## Calculated change in volume per atom, substitution energy and distance to the site's neighbours of point defects in crystals that contain carbon

In this round I calculated change in volume per atom, substitution energy and distance to the site's neighbours for 18 point defects in crystals that contain carbon using MACE with MACE-MPA-0, and I list the values here.

| crystal | crystal structure | defect | change in volume (%) | substitution energy (eV) | mean distance to neighbours (Å) |
|---|---|---|---|---|---|
| CdSiTeC | R3m | In-doped, cell of 28 atoms | 0.0 | -0.83 | 2.252 |
| NbVC2 | P-6m2 | S-doped, cell of 36 atoms | 1.9 | -0.80 | 2.351 |
| Ta4NbC4 | I4/m | N-doped, cell of 36 atoms | -0.3 | -0.66 | 2.220 |
| Y3TlC | Pm-3m | Ge-doped, cell of 40 atoms | -0.6 | -0.32 | 3.438 |
| TiTaNbC3 | P3m1 | Hf-doped, cell of 24 atoms | 1.9 | -0.21 | 2.250 |
| NbC | rock salt | B-doped, cell of 32 atoms | 0.4 | -0.18 | 2.295 |
| Si4Ge3C | P-43m | N-doped, cell of 32 atoms | -4.5 | -0.17 | 2.015 |
| Ta2GaC | P6_3/mmc | V-doped, cell of 32 atoms | -1.1 | 0.03 | 2.103 |
| Nb2C | CdI2 type | V-doped, cell of 27 atoms | -1.1 | 0.26 | 2.113 |
| TaSiC2 | P6_3mc | As-doped, cell of 32 atoms | 3.6 | 0.32 | 2.351 |
| KAuC2N2 | R-3 | Na-doped, cell of 36 atoms | -4.2 | 0.37 | 2.617 |
| Si3GeC2 | I-4m2 | Ga-doped, cell of 30 atoms | 0.9 | 0.83 | 2.056 |
| Si4SnC5 | Cm | B-doped, cell of 30 atoms | 1.0 | 0.94 | 1.937 |
| Si3C | Pm | As-doped, cell of 24 atoms | 2.4 | 1.11 | 2.170 |
| HfTiC2 | R-3m | B-doped, cell of 28 atoms | 1.0 | 1.38 | 2.313 |
| Ti5CN4 | I4/m | Mo-doped, cell of 30 atoms | 0.2 | 2.21 | 2.160 |
| C | I4_1/amd | O-doped, −1% biaxial strain in the (001) plane, cell of 32 atoms | 1.1 | 3.35 | 1.701 |
| NbMoCN | P3m1 | Sb-doped, cell of 36 atoms | 1.4 | 4.50 | 2.419 |

I find the largest distance to the site's neighbours for Ge-doped Y3TlC, at 3.438 Å, and the smallest distance to the site's neighbours for O-doped C, at 1.701 Å. As far as these results go, there is no clear link between distance to the site's neighbours and substitution energy. S-doped NbVC2 and B-doped HfTiC2 have nearly the same distance to the site's neighbours (2.351 Å and 2.313 Å), yet their substitution energy differs clearly, at -0.80 eV against 1.38 eV. The defects are neutral, and their energies are for atoms exchanged with the pure elements.